We calculated the density and density of states near the Fermi level of 8 crystals of space group I4/mcm with r2SCAN in VASP 6.6.1. The table reports the results. The mean atomic mass is not a result of the calculations. It follows directly from the formula.

```
crystal,mean atomic mass (u),density (g/cm³),DOS within 0.2 eV of the Fermi level (states/eV per atom)
Ti2Rh,66,6.656,1.42
Zr2Rh,95,7.947,1.29
Hf2Rh,153,13.166,1.10
AgAuI2,140,8.235,0.49
Fe2B,41,7.413,0.47
VCdO3,42,6.591,0.35
TiSb2,97,7.432,0.27
AlSe,53,3.692,0.06
```

Of all crystals in the table, Hf2Rh has the highest density, at 13.166 g/cm³. The lowest density belongs to AlSe, at 3.692 g/cm³. Where the mean atomic mass is higher, the density is usually higher too.

One exception is AlSe. Its mean atomic mass of 53 u exceeds the 41 u of Fe2B, but its density (3.692 g/cm³) is lower than that of Fe2B (7.413 g/cm³). The atoms in AlSe are heavier than those in Fe2B. They also occupy more room, 23.825 Å³ per atom against 9.147 Å³. The volume difference is the larger effect, and it makes AlSe the less dense crystal. A mean density of 9.256 g/cm³ holds for the 3 crystals that contain rhodium. The rest have a mean of 6.673 g/cm³.